## Bulk modulus, maximum zone-centre phonon frequency without LO shift and volume per atom across crystals that contain tin

Below you'll find bulk modulus, maximum zone-centre phonon frequency without LO shift and volume per atom for 14 crystals that contain tin. These are calculated values. I used SevenNet 0.13.0 with SevenNet-0. The mean atomic mass follows from the formula alone. The calculations don't give it.

```
crystal                    bulk modulus (GPa)  max. phonon at Γ, no LO shift (cm⁻¹)  mean atomic mass (u)  volume per atom (Å³)
SnC3O8 (C2)                              87.1                                  1157                 23.56                   9.9
Si2GeSnO8 (Pmmm)                        235.6                                   904                 31.29                   9.6
ZrSi2SnO8 (Immm)                        230.3                                   857                 32.84                  10.4
Mg5Sn2O7 (C2/m)                          64.1                                   524                 33.64                  12.9
Zr2SiSnO8 (I-4m2)                       183.3                                   901                 38.10                  12.5
ZnSnO3 (R32)                            153.4                                   617                 46.42                  11.9
Fe4Si3Sn (R3)                           151.2                                   368                 53.29                  12.6
Sn3N4 (P6_3/m)                          102.7                                   704                 58.88                  17.4
BaSnO3 (cubic perovskite)               135.1                                   573                 60.81                  14.7
Si2Sn2C (R3m)                            57.3                                   755                 61.12                  20.8
Ba2TaSnO6 (P4/mmm)                       95.1                                   505                 67.03                  14.9
GeSn6C5 (P3m1)                          115.8                                   682                 70.41                  18.1
Si3Ge8Sn3 (Cm)                           49.5                                   384                 72.96                  25.3
Cu3Ag3Sn2 (Pm)                           91.2                                   173                 93.96                  17.0
```

Maximum zone-centre phonon frequency without LO shift and mean atomic mass tend to go opposite ways. Where the maximum zone-centre phonon frequency without LO shift is higher, the mean atomic mass is usually lower. Compare Si2Sn2C with Mg5Sn2O7. Si2Sn2C has a higher maximum zone-centre phonon frequency without LO shift (755 cm⁻¹ against 524 cm⁻¹). Its mean atomic mass, though, is higher: 61.12 u against 33.64 u. Of all these crystals, SnC3O8 has the highest maximum zone-centre phonon frequency without LO shift and Cu3Ag3Sn2 the lowest. The values are 1157 cm⁻¹ and 173 cm⁻¹.